Below are 13 crystals of two elements. For each one the minimum direct gap, density and volume per atom were calculated with rev-vdW-DF2, using CP2K 2026.2.

| crystal | structure | minimum direct gap (eV) | density (g/cm³) | volume per atom (Å³) |
|---|---|---|---|---|
| SiO2 | P6_222 | 6.87 | 2.4 | 13.81 |
| HfO2 | Pbcn | 4.81 | 9.6 | 12.08 |
| KH | rock salt | 3.43 | 1.5 | 22.31 |
| Nb2O5 | Pmmn | 2.80 | 4.4 | 14.19 |
| CdBr2 | R-3m | 2.65 | 5.1 | 29.74 |
| HgI | I4/mmm | 1.56 | 7.5 | 36.23 |
| PtP2 | Pa-3 | 1.55 | 9.0 | 15.86 |
| AuBr | P4_2/ncm | 1.22 | 8.3 | 27.74 |
| ZnSe | P4_2/mnm | 1.12 | 4.8 | 24.72 |
| FeAs2 | Pnnm | 0.46 | 7.4 | 15.48 |
| TiC | zinc blende | 0.40 | 3.8 | 13.11 |
| SnO2 | P4_2/mnm | 0.38 | 6.6 | 12.73 |
| SnO2 | rutile | 0.38 | 6.5 | 12.74 |

HgI and PtP2 are almost alike in minimum direct gap, with 1.56 eV and 1.55 eV. In volume per atom they are clearly apart, with 36.23 Å³ and 15.86 Å³. Compare the minimum direct gap with the volume per atom. No clear pattern appears.